Using r2SCAN+rVV10 in VASP, we computed the volume per atom and formation energy of 11 crystals that contain bismuth. The table summarizes what came out.

| crystal | volume per atom (Å³) | formation energy (eV/atom) |
|---|---|---|
| AlBiO3 (cubic perovskite) | 10.479 | −2.35 |
| BiO2 (fluorite) | 13.359 | −1.07 |
| Sr2TaBiO6 (Pmm2) | 16.545 | −2.69 |
| Hg3Bi2S2Cl8 (C2/m) | 26.496 | −0.93 |
| Ge3Bi2Te4Se2 (R3m) | 28.687 | −0.13 |
| SnBiBr (P3m1) | 30.028 | −0.22 |
| CaZnGeBi2 (P-6m2) | 30.154 | −0.13 |
| ScGeBiTe4 (R3m) | 30.674 | −0.59 |
| Bi4Te3 (R-3m) | 35.005 | −0.19 |
| AlBiSb2 (P-4m2) | 35.588 | 0.12 |
| CsBi2 (cubic Laves) | 38.229 | −0.38 |

Sorting by volume per atom and by formation energy gives broadly similar orders, since crystals with a larger volume per atom tend to have a higher formation energy. When CsBi2 and Ge3Bi2Te4Se2 are compared, the tendency is reversed: CsBi2 has the larger volume per atom, 38.229 Å³ against 28.687 Å³, yet its formation energy is lower, −0.38 eV/atom against −0.13 eV/atom. Splitting the table by whether the crystals contain oxygen gives a mean formation energy of −2.04 eV/atom for those 3 crystals and −0.31 eV/atom for the rest. Of the crystals listed, AlBiSb2 has the highest formation energy (0.12 eV/atom) and Sr2TaBiO6 has the lowest formation energy (−2.69 eV/atom).

These results do not establish that each crystal can be made. Some of them exist only as calculated structures.